We calculated the density of states at the Fermi level, mean nearest-neighbour distance and density of 6 crystals that contain antimony at the rVV10 level with the unnamed code. The values are listed in the table below. Unlike the other columns, the mean atomic mass is obtained from the formula alone and not from the calculations.

```
crystal,structure,DOS at the Fermi level (states/eV per atom),mean nearest-neighbour distance (Å),density (g/cm³),mean atomic mass (u)
Ge2Sb2O5,P-3m1,0.094,2.32,5.68,52
Sn2Sb2O5,P-3m1,0.115,2.40,6.25,62
AlBSb2,P-6m2,0.273,2.43,3.90,70
Mn2SbBr,P3m1,0.577,2.65,5.13,78
VGe2SbSe5,P3m1,0.337,2.73,5.46,79
VGe2SbTe5,P3m1,0.504,2.91,6.04,106
```

There is a broad tendency for the density of states at the Fermi level to increase with the mean atomic mass: entries with a higher mean atomic mass mostly show a higher density of states at the Fermi level. VGe2SbSe5 and Mn2SbBr depart from this trend: VGe2SbSe5 has the higher mean atomic mass (79 u against 78 u), yet its density of states at the Fermi level is lower (0.337 states/eV per atom against 0.577 states/eV per atom).